Crystals of three elements: maximum zone-centre phonon frequency without LO shift, bulk modulus and formation energy

We ran PBEsol calculations in VASP on 11 crystals of three elements, and the table shows the resulting maximum zone-centre phonon frequency without LO shift, bulk modulus and formation energy. While the other values are calculated, the mean atomic mass is read off from the composition given by the formula.

| crystal | structure | max. phonon at Γ, no LO shift (cm⁻¹) | bulk modulus (GPa) | mean atomic mass (u) | formation energy (eV/atom) |
|---|---|---|---|---|---|
| Ga2Si2O7 | C2/m | 1197.3 | 185.2 | 28 | -2.4146 |
| CaZn2O3 | I-4m2 | 512.8 | 116.6 | 36 | -1.9053 |
| Na3AgO | Pm-3m | 343.0 | 31.0 | 39 | -0.6302 |
| In2CdS4 | I-4 | 319.0 | 30.1 | 67 | -0.5883 |
| YIn2N3 | Immm | 515.5 | 171.7 | 60 | -0.5400 |
| CdPbS2 | R-3m | 251.0 | 71.6 | 96 | -0.5359 |
| Ga4InN5 | I-4 | 647.9 | 175.3 | 46 | -0.4827 |
| Zn4Te3Se | P-4m2 | 209.4 | 53.5 | 90 | -0.4510 |
| Ti2TaAl3 | Pmmm | 326.9 | 135.7 | 60 | -0.3573 |
| FeNiGe2 | Pmn2_1 | 316.3 | 177.1 | 65 | -0.2684 |
| AlIn5As6 | Cm | 328.2 | 57.0 | 88 | -0.2302 |

Of all the crystals in the table, Ga2Si2O7 has the highest maximum zone-centre phonon frequency without LO shift at 1197.3 cm⁻¹, while Zn4Te3Se has the lowest at 209.4 cm⁻¹. Crystals with a higher maximum zone-centre phonon frequency without LO shift mostly have a lower mean atomic mass, although the trend is not strict. One exception to this is YIn2N3, which has a higher maximum zone-centre phonon frequency without LO shift than Na3AgO (515.5 cm⁻¹ against 343.0 cm⁻¹), yet its mean atomic mass of 60 u is higher than the 39 u of Na3AgO. Likewise, Ga4InN5 has a higher maximum zone-centre phonon frequency without LO shift than CaZn2O3, with 647.9 cm⁻¹ against 512.8 cm⁻¹, and still its mean atomic mass of 46 u is higher than the 36 u found for CaZn2O3. If we separate out the 3 crystals that contain oxygen, their mean maximum zone-centre phonon frequency without LO shift is 684.4 cm⁻¹, against 364.3 cm⁻¹ for the remainder of the table. A similar maximum zone-centre phonon frequency without LO shift does not guarantee a similar mean atomic mass, as Ti2TaAl3 and AlIn5As6 show. Their maximum zone-centre phonon frequency without LO shift values are 326.9 cm⁻¹ and 328.2 cm⁻¹, but their mean atomic mass values are 60 u and 88 u.